# Crystals with the hcp structure and their Fermi velocity and lattice parameter a

We consider 7 crystals with the hcp structure. Their Fermi velocity and lattice parameter a were calculated with Quantum ESPRESSO at the PBEsol level and are listed below.

| crystal | mean Fermi velocity (×10⁵ m/s) | a (Å) |
|---|---|---|
| Cr | 3.2 | 2.4583 |
| Rh | 3.9 | 2.6908 |
| Mo | 5.2 | 2.7283 |
| Ir | 5.5 | 2.7193 |
| Os | 8.0 | 2.7277 |
| Bi | 12.4 | 3.4704 |
| Ge | 14.5 | 2.9127 |

The lattice parameter a ranges from 2.4583 Å for Cr to 3.4704 Å for Bi. As the lattice parameter a increases, the Fermi velocity mostly increases too. An exception is Mo. Its lattice parameter a of 2.7283 Å exceeds the 2.7193 Å of Ir, but its Fermi velocity, 5.2 ×10⁵ m/s, is lower than that of Ir, 5.5 ×10⁵ m/s.